This table shows the shear modulus, minimum optical phonon frequency and volume per atom of 19 crystals that contain arsenic. None of the values is measured: all were calculated in VASP with PBEsol.

| crystal | shear modulus (GPa) | min. optical phonon at Γ (cm⁻¹) | volume per atom (Å³) |
|---|---|---|---|
| NaLaMg4As4 (P2/m) | 33.42 | 80.1 | 23.66 |
| AgAsS (Pnma) | 13.65 | 20.0 | 22.70 |
| FePdAs2Se2 (P2_1) | 84.51 | 115.5 | 16.66 |
| Al2GaSbAs2 (Imm2) | 36.43 | 66.4 | 24.77 |
| Al2GaAsP2 (Imm2) | 45.26 | 97.8 | 21.16 |
| Al3In2AsP4 (Imm2) | 38.60 | 59.1 | 22.72 |
| SrSiAs2 (I-42d) | 20.18 | 68.7 | 24.77 |
| YScAs2 (P4/mmm) | 54.58 | 97.3 | 21.95 |
| GaInBiAs (R3m) | 21.95 | 33.5 | 29.90 |
| Al4AsP3 (Cm) | 44.16 | 86.3 | 21.05 |
| TaAs2 (C2/m) | 104.04 | 124.0 | 17.69 |
| AlIn2Sb2As (I-4m2) | 24.87 | 45.1 | 30.64 |
| ZnSiAsP (P3m1) | 35.92 | 65.1 | 20.31 |
| PdAsS (P2_13) | 43.61 | 99.1 | 17.34 |
| Al3AsP2 (Cc) | 43.65 | 85.2 | 21.24 |
| AlB3As4 (Amm2) | 80.23 | 69.5 | 15.94 |
| CoAs (NiAs type) | 83.56 | 137.8 | 13.22 |
| Sr2Mg3As2O2 (I4/mmm) | 48.99 | 83.5 | 18.46 |
| BAsC2 (Pmm2) | 205.45 | 335.0 | 9.17 |

There is a tendency in the table for the minimum optical phonon frequency to be higher where the shear modulus is higher. AlB3As4 and PdAsS are one example that goes against this tendency. AlB3As4 has the higher shear modulus (80.23 GPa against 43.61 GPa), but its minimum optical phonon frequency is lower: 69.5 cm⁻¹ against 99.1 cm⁻¹. Of all the crystals listed, BAsC2 has the highest shear modulus, at 205.45 GPa. The lowest shear modulus belongs to AgAsS, at 13.65 GPa.